The values below are calculated with PBE in GPAW 26.7.0 and cover the change in volume per atom, distance to the site's neighbours and density of states near the Fermi level of 7 point defects in crystals that contain silicon.

| crystal | crystal structure | defect | change in volume (%) | mean distance to neighbours (Å) | DOS within 0.4 eV of the Fermi level (states/eV per atom) |
|---|---|---|---|---|---|
| WSi2 | I4/mmm | Nb-doped, −2.4% biaxial strain in the (001) plane, cell of 27 atoms | 0.54 | 2.6161 | 0.187 |
| MoSiGe | I4mm | Nb-doped, cell of 27 atoms | 0.89 | 2.6996 | 0.233 |
| Si5Ge6Pb | P3m1 | 5% Ga | -0.01 | 2.4607 | 0.093 |
| W5Si8Ge2 | C2/m | 10% Ta | 0.72 | 2.6617 | 0.205 |
| TiSi | Pnma | 25% Zn, +2.4% biaxial strain in the (100) plane | 1.61 | 2.6359 | 0.665 |
| Ti3TaSi4 | Pmmm | 25% As | 3.42 | 2.8455 | 0.562 |
| Cr3Si | Pm-3n | 16.7% Nb | 7.83 | 2.7036 | 0.686 |

In most cases, the crystal with the larger change in volume per atom also has the larger distance to the site's neighbours. TiSi with 25% Zn departs from this trend: its change in volume per atom is larger than that of Nb-doped MoSiGe (1.61 % against 0.89 %), yet its distance to the site's neighbours is smaller (2.6359 Å against 2.6996 Å).